Table: density and volume per atom for crystals of three elements

This table holds the density and volume per atom for 18 crystals of three elements. None of it is measured: the numbers were computed with BLYP, using Quantum ESPRESSO.

| crystal | structure | density (g/cm³) | volume per atom (Å³) |
|---|---|---|---|
| TiMoN2 | Pmm2 | 7.0 | 10.252 |
| TiWN2 | Pmm2 | 10.4 | 10.336 |
| NbMoN2 | P6_3/mmc | 8.2 | 10.960 |
| Fe3PdN | Pm-3m | 7.9 | 12.093 |
| ZrHf4N5 | R-3m | 11.9 | 12.214 |
| YSc2N3 | I4/mmm | 4.7 | 13.064 |
| TiNiSi2 | P4/mmm | 5.0 | 13.584 |
| TiIrSi2 | P4/mmm | 8.4 | 14.606 |
| NbFeP | half-Heusler | 6.6 | 14.964 |
| TiPtSi2 | P4/mmm | 8.2 | 15.206 |
| Ca3PbF8 | Pm-3m | 4.3 | 15.312 |
| NbAlRu2 | Heusler | 8.7 | 15.339 |
| Ti2PtSi2 | P4/mbm | 7.4 | 15.569 |
| FeRu2Sn | Heusler | 9.8 | 15.900 |
| LaOF | P4/nmm | 5.7 | 16.939 |
| Ba3PbF8 | Pm-3m | 5.2 | 20.533 |
| CaOsS3 | cubic perovskite | 4.9 | 22.205 |
| YPdBi | half-Heusler | 8.4 | 26.720 |

The highest density belongs to ZrHf4N5, with 11.9 g/cm³, and the lowest density to Ca3PbF8, with 4.3 g/cm³. In this table, the density and the volume per atom show no clear relation to each other. We get the density by dividing the mean atomic mass in u by the volume per atom in Å³. The factor 1.6605 converts the result to g/cm³. The 3 crystals that contain fluorine have a mean density of 5.1 g/cm³. The others average 7.8 g/cm³.